The table lists the calculated elastic constant C11 and shear modulus of 9 crystals of space group P4/mmm. All values were obtained with MACE-MPA-0 in MACE.

```
crystal    C11 (GPa)  shear modulus (GPa)
CoNi6Pd          289                 95.1
Li5ZrAs2N        112                 40.8
CoRuSi4          179                 35.4
BaCaSn2O6        263                 80.1
TaWC2            612                160.0
FeAg             247                 49.5
LiHgO            144                 30.4
ZrHfCN           538                187.4
KLaRu2Se6         78                 11.2
```

The elastic constant C11 is highest for TaWC2 (612 GPa) and lowest for KLaRu2Se6 (78 GPa). Where the elastic constant C11 is higher, the shear modulus is mostly higher too. An exception to this trend is CoRuSi4: its elastic constant C11 is higher than that of Li5ZrAs2N (179 GPa vs 112 GPa), yet its shear modulus is lower (35.4 GPa vs 40.8 GPa).